# Calculated mean nearest-neighbour distance and density of crystals that contain iron

For 12 crystals that contain iron we collect here the mean nearest-neighbour distance and density, obtained from calculations with PBE in VASP. Only the mean atomic mass is not a calculated quantity here. It is determined by the chemical formula.

```
crystal        structure  mean nearest-neighbour distance (Å)  mean atomic mass (u)  density (g/cm³)
Fe5CoRh4            P4/m                               2.5413                  75.0              9.5
MnFe2Ni3Pd2         Pmm2                               2.5329                  69.4              9.0
Fe3Au3O8             R32                               1.9114                  63.3              8.5
Fe2As              P-62m                               2.3701                  62.2              8.2
FeNi2Cu             P2/m                               2.4943                  59.2              8.6
CrFe2CoNi8        P4/mmm                               2.4867                  57.7              8.7
Fe3Co         Cu3Au type                               2.5434                  56.6              8.1
Ba2NbFeO6           Pmm2                               2.1500                  51.9              6.2
ScTa2FeO8           Imm2                               1.9911                  49.2              6.9
Cr4FeCuS8          F-43m                               2.3098                  41.7              4.0
Cs2CdFeC6N6        Fm-3m                               1.6294                  36.9              3.1
FeN          zinc blende                               1.8327                  34.9              6.1
```

The mean atomic mass and the density broadly go together: where the mean atomic mass is higher, the density is usually higher as well. A counterexample is provided by Fe3Au3O8 and CrFe2CoNi8. With a mean atomic mass of 63.3 u, Fe3Au3O8 lies above CrFe2CoNi8 at 57.7 u, but its density, at 8.5 g/cm³, is lower than the 8.7 g/cm³ found for CrFe2CoNi8. The density of a crystal follows directly from two numbers: the mean atomic mass and the volume per atom. Dividing the first, in u, by the second, in Å³, and multiplying by 1.6605 gives g/cm³.